Calculated values of minimum direct gaps for a set of crystals that contain nitrogen

This table collects 15 crystals that contain nitrogen. Their minimum direct gaps were calculated with VASP at the B3LYP level. We started from structures that had been relaxed with PBE. The mean atomic mass is not a calculated result. It follows directly from the formula.

```
crystal,structure,minimum direct gap (eV),mean atomic mass (u)
Si2N2O,Cmc2_1,6.80,20.0
Al2GaN3,Cmc2_1,5.09,27.6
Al2GaN3,Cm,4.98,27.6
Ge2N2O,Cmc2_1,4.55,37.9
YAl2N3,Cm,4.23,30.8
ZnGeN2,Pna2_1,3.37,41.5
Al2InN3,Cm,3.24,35.1
Y2Sc3AlN6,P3m1,3.20,35.3
YScAlN3,P3m1,3.12,33.8
Sc3AlIn2N6,P3m1,3.01,39.6
ScN,P6_3/mmc,2.72,29.5
ZnSiN2,P3m1,2.34,30.4
AlGaIn2N4,P-42m,2.21,47.8
YN,NiAs type,1.76,51.5
Sn3N4,I-43d,1.46,58.9
```

The minimum direct gap spans from 1.46 eV for Sn3N4 up to 6.80 eV for Si2N2O. Looking at minimum direct gap and mean atomic mass side by side, most crystals with a larger minimum direct gap show a lower mean atomic mass. One exception is Ge2N2O. Its minimum direct gap is larger than that of ScN (4.55 eV against 2.72 eV), yet its mean atomic mass is higher (37.9 u against 29.5 u). Whether every crystal here can be made is beyond what these calculations show. Some exist only as computed structures.